### Calculated minimum direct gaps of crystals of space group R3m

This table holds calculated minimum direct gaps for 6 crystals of space group R3m. The calculations used mBEEF and were run in VASP. Before these calculations, all structures had been relaxed with HSE06. The atomic mass column is taken from the formula. It was not calculated.

```
crystal     minimum direct gap (eV)  mean atomic mass (u)
Zn2Cd2SeS3                      1.9                 66.34
ZnHg2PbS4                       0.9                100.25
ZnSe                            2.0                 72.18
ZnHg2PbTe4                      0.3                148.02
ZnHg2PbSe4                      0.4                123.71
ZnHgS2                          1.0                 82.52
```

For ZnSe the minimum direct gap is 2.0 eV, the largest value here. For ZnHg2PbTe4 it is 0.3 eV, the smallest value. In most cases, the crystal with the higher mean atomic mass has the smaller minimum direct gap. The tendency does not hold for ZnSe and Zn2Cd2SeS3. Here ZnSe has the higher mean atomic mass, 72.18 u against 66.34 u, but a larger minimum direct gap, 2.0 eV against 1.9 eV. Consider ZnHg2PbS4 0.9 eV, ZnHg2PbSe4 0.4 eV, ZnHg2PbTe4 0.3 eV. Only one element differs, moving down a group, and the minimum direct gap falls throughout.

These calculations do not tell us whether each crystal can be made. Some of them exist only on paper.